What follows is a table of 19 crystals of space group C2/m. For each, the longitudinal speed of sound, bulk modulus and Debye temperature come from calculations with PBEsol, carried out in the unnamed plane-wave code.

```
crystal      longitudinal speed of sound (km/s)  bulk modulus (GPa)  elastic Debye temperature (K)
Cs2CuAgO2                                  2.50               21.93                            124
Cs2BiSbTe4                                 2.84               27.55                            156
ZnCdHgO3                                   3.25               70.70                            200
Sn5PbTe6                                   3.54               46.59                            218
In2Ag3BiO6                                 4.45              113.92                            255
TaPt5                                      4.53              286.28                            304
HfZn3Al2Ga                                 4.87               88.77                            357
Lu2Sn2O7                                   4.92              116.60                            312
Ni2Pt2W                                    5.03              285.55                            362
Al2PtRh                                    5.22              187.57                            358
GdGaO3                                     5.66              144.15                            395
GaInCu2O4                                  5.78              148.62                            399
Al3Cu                                      6.14               99.76                            429
Y2Ge2O7                                    6.38              128.24                            439
La2AlGaO6                                  6.57              187.27                            518
Sc3Ga4InO12                                7.39              188.03                            575
Zr6C5                                      7.75              196.72                            649
Sc2Al2InN5                                 8.67              209.35                            780
Ti6C5                                      9.64              219.44                            886
```

The bulk modulus and the Debye temperature are broadly linked, in that crystals with a higher bulk modulus mostly show a higher Debye temperature. Compare TaPt5 and Y2Ge2O7: the bulk modulus is higher for TaPt5 (286.28 GPa, against 128.24 GPa), while the Debye temperature is lower (304 K, against 439 K).